This memo covers 10 point defects in crystals that contain titanium. For each one the table gives the gap between filled and empty levels, distance to the site's neighbours and change in volume per atom, calculated with r2SCAN in the unnamed plane-wave code.

| crystal | crystal structure | defect | gap between filled and empty levels (eV) | mean distance to neighbours (Å) | change in volume (%) |
|---|---|---|---|---|---|
| ThTi2O6 | C2/c | Hf-doped, cell of 36 atoms | 3.7 | 2.07 | 1.4 |
| Ba2ZrTiO6 | P4mm | Sr-doped, cell of 30 atoms | 2.9 | 2.89 | -0.8 |
| BaTiO3 | Amm2 | 8.33% Zr | 2.7 | 2.10 | 1.0 |
| Sr2TiO4 | I4/mmm | 5% Se | 1.9 | 2.58 | 4.3 |
| Ti3PbO7 | P2_1/m | Ge-doped, cell of 44 atoms | 1.8 | 2.31 | -1.0 |
| Zr3TiO8 | P-43m | Bi-doped, cell of 48 atoms | 0.6 | 2.10 | 2.0 |
| TiO2 | Pnnm | F-doped, −1.5% biaxial strain in the (100) plane, cell of 48 atoms | 0.0 | 2.12 | 0.4 |
| TiNiO3 | R-3 | Cr-doped, cell of 40 atoms | 0.0 | 2.00 | 0.1 |
| Ti3O | P-31c | F-doped, cell of 48 atoms | 0.0 | 2.19 | 0.4 |
| BaSrHfTiO6 | F-43m | La-doped, cell of 40 atoms | 0.0 | 2.78 | -0.5 |

There is no consistent pattern linking gap between filled and empty levels to change in volume per atom among these entries.